Using MACE with MACE-MPA-0+D3(BJ), we computed the Poisson's ratios of 8 crystals that contain antimony, and the table reports the results. Unlike the other columns, the mean atomic mass is fixed by the formula and was not calculated.

| crystal | Poisson's ratio | mean atomic mass (u) |
|---|---|---|
| In3SbAs2 (Pm) | 0.343 | 103 |
| In4Sb3P (P-43m) | 0.339 | 107 |
| Hf2AlPt2Sb (I-42d) | 0.332 | 149 |
| Al4Sb3As (P-43m) | 0.314 | 69 |
| BiSbTe2 (P3m1) | 0.311 | 146 |
| K5NaSb2O8 (P2) | 0.298 | 37 |
| Sb4Te3Se3 (Pm) | 0.298 | 111 |
| Sb4Te4SeS (P2/m) | 0.264 | 111 |

Of all entries, In3SbAs2 shows the highest Poisson's ratio and Sb4Te4SeS the lowest, at 0.343 and 0.264 respectively. For these crystals, knowing the mean atomic mass says little about the Poisson's ratio. The 3 crystals that contain tellurium have a mean Poisson's ratio of 0.291, the others one of 0.325. These results do not indicate whether the crystals can all be made. Some of them have so far existed only on paper.